Band gaps of crystals of space group P31m that contain nitrogen: calculated values

The table lists the band gaps of 11 crystals of space group P31m that contain nitrogen, calculated with PBE in GPAW 26.7.0. Before these calculations, all structures had been relaxed with PBEsol. The mean atomic mass is given for reference. It comes from the formula, not from the calculations.

| crystal | mean atomic mass (u) | band gap (eV) |
|---|---|---|
| InB5N6 | 21.1 | 4.42 |
| Al5GaAs2N4 | 34.2 | 0.23 |
| AlGa5N6 | 38.3 | 2.40 |
| Ga5InN6 | 45.6 | 1.50 |
| Ga6AsN5 | 46.9 | 1.04 |
| Y2Ga3InN6 | 48.8 | 1.00 |
| Ga6As5N | 67.2 | 0.00 |
| Ga3InBi2N6 | 68.8 | 0.00 |
| GaIn5As2N4 | 70.8 | 0.00 |
| GaSb5As2N4 | 73.7 | 0.00 |
| Hf3WMo2C3N3 | 82.4 | 0.00 |

- Mean band gap: 0.25 eV for the 5 crystals that contain arsenic, 1.55 eV for the rest.
- Sorting by band gap shows a tendency: a larger band gap is usually paired with a lower mean atomic mass.
- Ga5InN6 departs from the tendency relative to Al5GaAs2N4: a larger band gap (1.50 eV against 0.23 eV) with a higher mean atomic mass (45.6 u against 34.2 u).